**Calculated lattice parameter a and Drude plasma energy for crystals of space group P3m1**

Using VASP at the r2SCAN level, we computed the lattice parameter a and Drude plasma energy of 13 crystals of space group P3m1. The table collects these results. Mind that the mean atomic mass was not calculated in the same sense as the other columns: it is fixed by the chemical formula.

| crystal | a (Å) | Drude plasma energy (eV) | mean atomic mass (u) |
|---|---|---|---|
| TiMoC | 3.008 | 1.656 | 52 |
| MoSi2C3 | 3.098 | 2.476 | 31 |
| NbSi2C3 | 3.166 | 2.780 | 31 |
| Ru2SiGe3 | 4.029 | 3.118 | 75 |
| TaNbC | 3.131 | 3.365 | 95 |
| AlWCO | 3.003 | 3.383 | 60 |
| WSiC2 | 3.108 | 3.860 | 59 |
| NbVB | 3.075 | 4.495 | 52 |
| ZrHfRuN3 | 3.260 | 4.713 | 69 |
| NbVSi | 3.282 | 5.029 | 57 |
| AuPd2SnSb | 4.497 | 5.412 | 130 |
| InAuPd2Sn | 4.465 | 6.244 | 129 |
| Ag2AuSb | 3.100 | 8.300 | 134 |

Compare the mean atomic mass with the Drude plasma energy: where one is higher, the other is usually higher too. The tendency does not hold for TaNbC and NbVSi. The mean atomic mass of TaNbC is higher, 95 u against 57 u, but its Drude plasma energy, 3.365 eV, is lower than that of NbVSi, 5.029 eV. One more exception: the mean atomic mass is higher for Ru2SiGe3 (75 u) than for NbVB (52 u), but the Drude plasma energy of Ru2SiGe3, 3.118 eV, is lower than the 4.495 eV found for NbVB. No crystal in the table exceeds Ag2AuSb in Drude plasma energy (8.300 eV), and none falls below TiMoC (1.656 eV). Among the crystals that contain gold, 3 in number, the Drude plasma energy averages 6.652 eV. The other crystals average 3.487 eV.